Below you'll find 19 crystals of space group Cm that contain nitrogen with their mean nearest-neighbour distance, density and band gap. These are calculated values. The method was rVV10, run in the unnamed code.

```
crystal    mean nearest-neighbour distance (Å)  density (g/cm³)  band gap (eV)
NaCNO                                    1.507             1.96            4.2
AsPN2F4                                  1.637             3.02            3.5
Ge4NClF4                                 1.997             3.42            2.5
Pb4NClF4                                 2.333             7.09            1.8
Sn4NClF4                                 2.197             4.53            1.7
AlB2PN2                                  1.602             2.17            1.4
GaB2PN2                                  1.613             3.01            1.4
AlB2AsN2                                 1.618             2.89            1.2
AlBN2                                    1.631             3.20            0.9
ScBN2                                    1.716             3.54            0.3
BSbN2                                    1.733             5.06            0.0
InBN2                                    1.760             5.55            0.0
GaInSbN                                  2.234             6.15            0.0
InBSbN                                   1.867             5.78            0.0
Al2B4PN5                                 1.556             2.22            0.0
In2B4AsN5                                1.632             3.85            0.0
Al2B4AsN5                                1.568             2.59            0.0
InB2SbN2                                 1.636             3.80            0.0
Al2B4SbN5                                1.591             2.76            0.0
```

- Crystals with a higher density mostly have a larger mean nearest-neighbour distance as well. It is a tendency, not a strict rule.
- Compare BSbN2 with Ge4NClF4. BSbN2 has the higher density of the two, 5.06 g/cm³ against 3.42 g/cm³. Its mean nearest-neighbour distance is still smaller, 1.733 Å against 1.997 Å.
- InBN2 and Sn4NClF4 form a further exception. InBN2 has 5.55 g/cm³ for its density and Sn4NClF4 has 4.53 g/cm³, so the density of InBN2 is higher. Even so, InBN2 has a mean nearest-neighbour distance of 1.760 Å, which is smaller than the 2.197 Å of Sn4NClF4.
- In the series Ge4NClF4 1.997 Å, Sn4NClF4 2.197 Å, Pb4NClF4 2.333 Å, one element moves down its group. Each step raises the mean nearest-neighbour distance.
- Pb4NClF4 comes out with the largest mean nearest-neighbour distance, 2.333 Å. At the other end is NaCNO, with 1.507 Å.